### Calculated band gap and effective hole mass of crystals of three elements

We calculated the band gap and effective hole mass of 9 crystals of three elements with r2SCAN, using the unnamed code, and list them in the following table. The geometries come from a prior relaxation with PBE+D3(BJ). The mean atomic mass was obtained from the formula of each crystal, not calculated.

| crystal | structure | band gap (eV) | hole mass (mₑ) | mean atomic mass (u) |
|---|---|---|---|---|
| Hf2Se3S | C2/m | 0.675 | 0.337 | 104 |
| SiGeN2 | P3m1 | 1.714 | 0.529 | 32 |
| TaSbF8 | P2/m | 2.643 | 1.346 | 45 |
| W3MoS8 | Imm2 | 0.940 | 0.629 | 75 |
| Sb2Br3Cl3 | Pm | 3.152 | 2.027 | 74 |
| LuYCl6 | C2 | 5.137 | 1.496 | 60 |
| WMoTe4 | Cm | 0.817 | 1.296 | 132 |
| AlB3As4 | P-6m2 | 0.544 | 0.500 | 45 |
| AlB3P4 | P-6m2 | 0.645 | 0.560 | 23 |

In most cases, the larger the band gap, the larger the effective hole mass. Compared with WMoTe4, SiGeN2 has a larger band gap (1.714 eV versus 0.817 eV) and yet a smaller effective hole mass (0.529 mₑ versus 1.296 mₑ).